Below are the density of states near the Fermi level and work function of 9 films that contain nickel. The values come from PBE calculations done in SIESTA, not from measurement. The crystal structures were relaxed beforehand with PBEsol, a different method from the one used for these values.

\begin{tabular}{lrrrr}
\hline
crystal & crystal structure & film & DOS within 0.2 eV of the Fermi level (states/eV per atom) & work function (eV) \\
\hline
NiAs2(100) & Pnnm & 9.5 Å & 0.3 & 4.6 \\
NiBiP(100) & Pca2\_1 & 12.0 Å & 0.4 & 4.1 \\
NiCu5(100) & C2/m & 6.1 Å & 0.5 & 4.8 \\
LuNi2B2C(100) & I4/mmm & 3.4 Å & 0.5 & 4.3 \\
TiAl2Ni3(11-20) & P-3m1 & 6.1 Å & 0.6 & 4.3 \\
FeNi2Pd2Pt(100) & C2 & 4.3 Å & 1.1 & 5.0 \\
CoNiCu(100) & I4mm & 4.9 Å & 1.3 & 4.1 \\
NiAg(110) & CsCl type & 8.5 Å & 1.4 & 4.5 \\
NiPd(11-20) & R-3m & 5.3 Å & 1.7 & 4.4 \\
\hline
\end{tabular}

Sorting by the density of states near the Fermi level does not put the work function in any recognisable order here.